## Calculated density, band gap and volume per atom of crystals of space group P3m1 that contain selenium

These are calculated values, not measured ones: density, band gap and volume per atom for 10 crystals of space group P3m1 that contain selenium, computed with PBE using VASP 6.6.1. The mean atomic mass is given by the composition, so it does not come out of the calculations.

```
crystal       mean atomic mass (u)  density (g/cm³)  band gap (eV)  volume per atom (Å³)
Ti2WMoSe2S2                     75            7.887           0.00                15.727
Li3LaSeC                        42            4.343           1.65                15.976
Mg2Zn4SeS5                      46            3.503           1.77                21.702
BeHg2SeS2                       92            6.497           0.00                23.570
MgCuSe2                         61            4.262           0.00                23.940
Cd4Hg2SeS5                      91            5.588           0.20                26.995
Hg3SeS2                        124            7.295           0.00                28.261
Zn2CdTe2Se                      96            5.394           0.15                29.620
Hg8Te3Se4S                     146            7.438           0.00                32.589
Cd3Hg3Te4Se2                   134            6.460           0.00                34.433
```

There is a tendency for the mean atomic mass to be higher where the volume per atom is larger. The trend breaks for Mg2Zn4SeS5 and Ti2WMoSe2S2. Although Mg2Zn4SeS5 has the larger volume per atom of the two (21.702 Å³ and 15.727 Å³), its mean atomic mass is lower, at 46 u against 75 u. The mean volume per atom is 32.214 Å³ among the 3 crystals that contain tellurium and 22.310 Å³ among the others. Ti2WMoSe2S2 sits at the low end with a volume per atom of 15.727 Å³, and Cd3Hg3Te4Se2 at the high end with 34.433 Å³.

Not all of these crystals are necessarily possible to make, and calculations like these cannot decide that. Some exist only on paper.